We calculate the densities of states near the Fermi level of 7 crystals of space group F222 with LDA, running GPAW, and collect the results in this table. A prior relaxation with PBE provides the crystal structures for these calculations. The mean atomic mass does not come from the calculations. It follows directly from the formula.

```
crystal     mean atomic mass (u)  DOS within 0.2 eV of the Fermi level (states/eV per atom)
ZrTiSi4                     41.9                                                      0.362
TiAl4Mo                     42.0                                                      1.123
NbAl4Mo                     49.5                                                      0.836
ZrNiSi2Ge2                  58.6                                                      0.592
NbNiSi2Ge2                  58.8                                                      0.666
Al4WMo                      64.6                                                      0.459
HfNiSi2Ge2                  73.1                                                      0.571
```

At 1.123 states/eV per atom, the density of states near the Fermi level of TiAl4Mo is the highest in the table. ZrTiSi4 sits at the other end with 0.362 states/eV per atom. The density of states near the Fermi level varies without any clear dependence on the mean atomic mass. With mean atomic masses of 41.9 u and 42.0 u, ZrTiSi4 and TiAl4Mo are almost alike in this respect. Their densities of states near the Fermi level, 0.362 states/eV per atom and 1.123 states/eV per atom, are not. The mean density of states near the Fermi level is 0.806 states/eV per atom among the 3 crystals that contain molybdenum and 0.548 states/eV per atom among the others.